## Crystals that contain phosphorus and their mean nearest-neighbour distance, maximum zone-centre phonon frequency without LO shift, minimum optical phonon frequency and formation energy

Each of the 12 crystals that contain phosphorus below appears with its mean nearest-neighbour distance, maximum zone-centre phonon frequency without LO shift, minimum optical phonon frequency and formation energy, computed with PET-OMat-S in UPET.

\begin{tabular}{lrrrrr}
\hline
crystal & structure & mean nearest-neighbour distance (Å) & max. phonon at Γ, no LO shift (cm⁻¹) & min. optical phonon at Γ (cm⁻¹) & formation energy (eV/atom) \\
\hline
Ga2SbP & R-3m & 2.661 & 173.65 & 58 & -0.007 \\
K2AuPCl6 & Fm-3m & 2.679 & 235.52 & -39 & -1.127 \\
NaSrP & P4/nmm & 2.823 & 260.38 & 54 & -0.642 \\
Ni3Pt3P2 & P-4m2 & 2.487 & 278.48 & -115 & -0.078 \\
In4SbAsP2 & Cm & 2.631 & 288.36 & 37 & -0.168 \\
Mg6SnP & Amm2 & 2.838 & 305.00 & -72 & -0.086 \\
MnCrBiP & P3m1 & 2.498 & 327.39 & 90 & 0.007 \\
Al4Bi2SbP & Pmm2 & 2.634 & 351.62 & 40 & -0.074 \\
TaNbMoP3 & Amm2 & 2.510 & 398.65 & 100 & -0.844 \\
Al3Ga3As4P2 & Cm & 2.427 & 411.26 & 66 & -0.440 \\
TaWMoP3 & Amm2 & 2.481 & 423.02 & 82 & -0.658 \\
SiGe2P4 & P2\_1/m & 2.309 & 471.29 & -119 & 0.185 \\
\hline
\end{tabular}

At 2.838 Å, the mean nearest-neighbour distance of Mg6SnP is the largest in the table, while SiGe2P4 has the smallest, 2.309 Å. In general, a higher maximum zone-centre phonon frequency without LO shift goes with a smaller mean nearest-neighbour distance in this table, though not in every case.

For Al4Bi2SbP and Ni3Pt3P2, the tendency is reversed. Although Al4Bi2SbP has the higher maximum zone-centre phonon frequency without LO shift (351.62 cm⁻¹ against 278.48 cm⁻¹), its mean nearest-neighbour distance of 2.634 Å is larger than that of Ni3Pt3P2, 2.487 Å. A further exception is found for Mg6SnP and Ga2SbP: Mg6SnP has the higher maximum zone-centre phonon frequency without LO shift (305.00 cm⁻¹ against 173.65 cm⁻¹), yet its mean nearest-neighbour distance is larger, at 2.838 Å compared with 2.661 Å for Ga2SbP.

Where a frequency below is negative, it denotes an imaginary mode, which indicates that the structure is unstable as given.